Values of density of states near the Fermi level and mean nearest-neighbour distance in crystals that contain selenium

Calculations with PBE+D3(BJ), run in GPAW, provide the density of states near the Fermi level and mean nearest-neighbour distance of the 9 crystals that contain selenium below. The mean atomic mass does not come from the calculations. It follows from the formula.

```
crystal     structure  mean atomic mass (u)  DOS within 0.2 eV of the Fermi level (states/eV per atom)  mean nearest-neighbour distance (Å)
Re2Te3Se         P3m1                 139.0                                                      0.869                               2.6307
VBiSe4             Cm                  96.0                                                      0.545                               2.5502
VBiSe4          P-6m2                  96.0                                                      0.524                               2.7101
InSe        rock salt                  96.9                                                      0.488                               2.9151
Hf2VSe2S4          Cm                  77.1                                                      0.477                               2.4831
ZrTeSe          P-6m2                  99.3                                                      0.426                               2.8002
ZrTi2Se5S        P3m1                  68.2                                                      0.236                               2.5614
NbSbSe4          P2/m                  88.4                                                      0.218                               2.6225
Li2Ga2Se3S       P3m1                  52.8                                                      0.123                               2.4455
```

A higher mean atomic mass generally goes along with a larger mean nearest-neighbour distance in this table, although the trend is not strict. Compared with InSe, Re2Te3Se has a higher mean atomic mass (139.0 u against 96.9 u) and still a mean nearest-neighbour distance that is smaller (2.6307 Å against 2.9151 Å). The table places InSe at the top in mean nearest-neighbour distance with 2.9151 Å and Li2Ga2Se3S at the bottom with 2.4455 Å.